r2SCAN calculations in the unnamed plane-wave code gave the density of states near the Fermi level and maximum atomic spin moment listed here for 7 cadmium-doped crystals. The crystal structures had been relaxed with PBEsol beforehand.

\begin{tabular}{lrrrr}
\hline
crystal & crystal structure & defect & DOS within 0.4 eV of the Fermi level (states/eV per atom) & max. spin moment of an atom (μB) \\
\hline
MnInO3 & P6\_3/mmc & Cd-doped, cell of 30 atoms & 0.08 & 3.2 \\
MnCu2SnS4 & I-42m & Cd-doped, cell of 32 atoms & 0.15 & 4.0 \\
MnCuO2 & C2/m & Cd-doped, cell of 36 atoms & 0.18 & 3.4 \\
MnCuSb & I-4m2 & Cd-doped, cell of 24 atoms & 0.26 & 4.1 \\
MgMnMo2N4 & P-3m1 & Cd-doped, cell of 32 atoms & 0.28 & 2.7 \\
CoAg & R-3m & Cd-doped, cell of 32 atoms & 0.58 & 2.0 \\
Ni & fcc & Cd-doped, cell of 27 atoms & 1.19 & 0.8 \\
\hline
\end{tabular}

In most pairs of crystals, the one with the higher density of states near the Fermi level had the smaller maximum atomic spin moment. Against this tendency, Cd-doped MnCuSb had a higher density of states near the Fermi level than Cd-doped MnInO3 (0.26 states/eV per atom and 0.08 states/eV per atom) but a larger maximum atomic spin moment (4.1 μB and 3.2 μB). Crystals that contain copper, 3 in all, averaged 0.20 states/eV per atom in density of states near the Fermi level, against 0.53 states/eV per atom for the remaining ones.